## Crystals that contain sulfur, calculated minimum direct gaps

Below are minimum direct gaps of 16 crystals that contain sulfur. We calculated them with VASP at the r2SCAN level. We did not relax the structures again here. They had already been relaxed with PBEsol. The mean atomic mass follows directly from each formula.

```
crystal      structure  mean atomic mass (u)  minimum direct gap (eV)
AgGaS2           I-42d                  60.4                    1.497
Tl2BiSbS4         C2/m                 108.5                    0.258
CuAgS             Cmcm                  67.8                    0.562
BaHfS3            P4mm                  82.4                    1.401
CdSO4             Cmcm                  34.7                    4.126
Cs2PbS3           Cmcm                  94.9                    0.793
ReTeS            F-43m                 115.3                    0.767
LaScS3            P3m1                  56.0                    2.253
Bi2Sb2Te3S3         Cm                 114.0                    0.207
CdZnS2           P-4m2                  60.5                    1.987
Cd2SeS            R-3m                  84.0                    0.332
Cd2HgSeS2         P3m1                  94.8                    0.433
Sn2SN2            Immm                  59.5                    0.622
Zn6Te3SeS2        P31m                  76.5                    0.864
MgSO4             Cmcm                  20.1                    6.551
TiPbS3            P4mm                  70.2                    0.929
```

The minimum direct gap ranges from 0.207 eV for Bi2Sb2Te3S3 to 6.551 eV for MgSO4. Where the mean atomic mass is higher, the minimum direct gap is usually smaller. Compare BaHfS3 (mean atomic mass 82.4 u, minimum direct gap 1.401 eV) with Sn2SN2 (mean atomic mass 59.5 u, minimum direct gap 0.622 eV). Here the crystal with the higher mean atomic mass has the larger minimum direct gap.